Calculations with r2SCAN0, carried out in VASP, give the band gap and net spin moment per atom of the 8 crystals of three elements listed below. All calculations start from structures relaxed earlier with rev-vdW-DF2.

| crystal | structure | band gap (eV) | net moment per atom (μB) |
|---|---|---|---|
| MnPTe3 | C2/m | 0.000 | 0.011 |
| MnBi2Te4 | R-3m | 1.511 | 0.714 |
| NiSnI6 | R3 | 2.161 | 0.250 |
| MnPSe3 | C2/m | 2.944 | 0.000 |
| NiSnBr6 | R3 | 3.731 | 0.250 |
| MnPS3 | C2/m | 3.761 | 0.000 |
| Co3BrCl5 | Cm | 4.957 | 1.000 |
| NiSnCl6 | R3 | 5.012 | 0.250 |

Averaged over the 3 crystals that contain phosphorus, the net spin moment per atom is 0.004 μB. For the remaining crystals the mean is 0.493 μB. Comparing net spin moment per atom with band gap across the table reveals no clear pattern.